## Calculated outward shift of the neighbours, maximum shift of a host atom and defect formation energy of point defects in crystals that contain aluminium

The table below lists the outward shift of the neighbours, maximum shift of a host atom and defect formation energy of 10 point defects in crystals that contain aluminium, calculated with PET-OMAD-S in UPET.

| crystal | crystal structure | defect | mean outward shift of neighbours (Å) | max. shift of a host atom (Å) | defect formation energy (eV) |
|---|---|---|---|---|---|
| Zr4Al3 | P6/mmm | Zr vacancy (8-fold site), cell of 27 atoms | -0.071 | 0.393 | 1.4 |
| AlGa4As5 | Cm | Ga vacancy (site 4 of 4), cell of 29 atoms | -0.288 | 0.306 | 3.2 |
| AlIn2N3 | Imm2 | Al-on-In antisite, cell of 30 atoms | -0.210 | 0.222 | -2.7 |
| Al2Ga | C2/m | Ga vacancy, cell of 35 atoms | -0.066 | 0.133 | 0.4 |
| Al4CuPt3 | R3 | Cu vacancy, cell of 31 atoms | -0.055 | 0.098 | 0.4 |
| Al3Rh2Ru | P4/mmm | Ru-on-Al antisite (14-fold site), cell of 24 atoms | 0.009 | 0.064 | 2.9 |
| V2AlC | P6_3/mmc | Al-on-V antisite, cell of 32 atoms | 0.043 | 0.053 | 1.5 |
| TiTa2NbAl12 | Pmmm | Al vacancy (site 5 of 6), cell of 31 atoms | -0.025 | 0.048 | 2.0 |
| Ti3Al5 | Pmmm | Ti-on-Al antisite (site 1 of 4), cell of 32 atoms | -0.008 | 0.026 | 0.1 |
| Nb6AlSb | Pm-3 | Nb-on-Sb antisite, cell of 32 atoms | -0.024 | 0.025 | 1.4 |

At 0.393 Å, the maximum shift of a host atom of the Zr vacancy in Zr4Al3 is the largest in the table, while the Nb-on-Sb antisite in Nb6AlSb has the smallest, 0.025 Å. On the whole, the outward shift of the neighbours runs against the maximum shift of a host atom, with a larger maximum shift of a host atom usually accompanied by a smaller outward shift of the neighbours. Compared with the Nb-on-Sb antisite in Nb6AlSb, the Al-on-V antisite in V2AlC has the larger maximum shift of a host atom (0.053 Å against 0.025 Å), but its outward shift of the neighbours, 0.043 Å, is larger than the -0.024 Å of the Nb-on-Sb antisite in Nb6AlSb.